We calculated the minimum optical phonon frequency and elastic constant C33 of 15 crystals of space group P-6m2 with PET-MAD-S 1.6 in UPET 0.3.1. The table gives the values. The mean atomic mass was derived from the formula of each crystal rather than calculated.

| crystal | min. optical phonon at Γ (cm⁻¹) | mean atomic mass (u) | C33 (GPa) |
|---|---|---|---|
| SnPbBi2 | -67.87 | 185.97 | 93.8 |
| ZrHf5 | 37.80 | 163.95 | 192.1 |
| Ta2SeS | 89.37 | 118.23 | 232.3 |
| Rh9Mo | 39.47 | 102.21 | 448.6 |
| SnPbP2 | -93.42 | 96.96 | 118.8 |
| TaMoN2 | 112.73 | 76.23 | 479.1 |
| Mo2AsP | 184.72 | 74.45 | 448.9 |
| ZnCdSi | 13.57 | 68.62 | 59.8 |
| HfMo5N6 | 65.72 | 61.86 | 512.9 |
| La2VMoN4 | 75.77 | 60.09 | 447.7 |
| V2SeS | 183.24 | 53.23 | 307.2 |
| TiMo3N4 | 113.76 | 48.97 | 545.0 |
| K2Be2SbAs | 54.08 | 48.82 | 57.0 |
| Sc2AgGeN4 | 90.55 | 40.80 | 292.2 |
| Na2InBC2 | -179.05 | 32.61 | 89.9 |

The highest minimum optical phonon frequency in the table was found for Mo2AsP (184.72 cm⁻¹), the lowest minimum optical phonon frequency for Na2InBC2 (-179.05 cm⁻¹). A higher minimum optical phonon frequency tended to go with a higher elastic constant C33 in this set. Against this tendency, V2SeS had a higher minimum optical phonon frequency than HfMo5N6 (183.24 cm⁻¹ against 65.72 cm⁻¹) but an elastic constant C33 that was lower (307.2 GPa against 512.9 GPa). A negative number in the phonon table denoted an imaginary frequency. We read each such case as a sign that the structure was unstable in this form. The results did not tell us which of these crystals can actually be made, and some of them have so far existed only on paper.